### Maximum atomic spin moment, volume per atom and formation energy of crystals of space group P2/m

Below are maximum atomic spin moment, volume per atom and formation energy of 15 crystals of space group P2/m, calculated with PBE using VASP 6.6.1. The mean atomic mass needs no calculation, just the formula.

| crystal | max. spin moment of an atom (μB) | mean atomic mass (u) | volume per atom (Å³) | formation energy (eV/atom) |
|---|---|---|---|---|
| CoRu | 1.1 | 80.0 | 12.3 | 0.167 |
| ZnCo2Ni2Sn11 | 0.0 | 100.4 | 22.3 | 0.073 |
| MnFe2CoPd2 | 3.6 | 73.1 | 13.5 | −0.005 |
| CoCu2Pt | 1.7 | 95.3 | 12.9 | −0.005 |
| Fe2Ni8PdPt | 3.0 | 73.6 | 11.9 | −0.062 |
| CoAgAu2Sn4 | 0.6 | 129.4 | 21.8 | −0.092 |
| Zr2Mn3Sb4 | 3.4 | 92.7 | 21.4 | −0.215 |
| Co3NiSb2As6 | 0.0 | 77.4 | 17.2 | −0.217 |
| Zr2MoSnTe8 | 1.1 | 118.2 | 31.3 | −0.440 |
| Sc4FeCo3Rh4 | 2.4 | 68.7 | 15.2 | −0.541 |
| NaV2S4 | 0.9 | 36.2 | 19.1 | −0.983 |
| LiV2AgO4 | 1.8 | 35.1 | 11.9 | −1.752 |
| TiV2WO8 | 1.4 | 38.5 | 10.7 | −2.426 |
| Li2ScVO4 | 1.7 | 21.7 | 9.7 | −2.587 |
| Hf2TiTaO8 | 0.5 | 59.5 | 12.1 | −3.169 |

The mean atomic mass and the volume per atom tend to move together: higher mean atomic mass, larger volume per atom. One exception is CoRu. Its mean atomic mass is higher than that of NaV2S4 (80.0 u vs 36.2 u), but its volume per atom is smaller (12.3 Å³ vs 19.1 Å³). The volume per atom ranges from 9.7 Å³ for Li2ScVO4 to 31.3 Å³ for Zr2MoSnTe8. Split the table: the 3 crystals that contain tin average 25.1 Å³ in volume per atom, the others 14.0 Å³.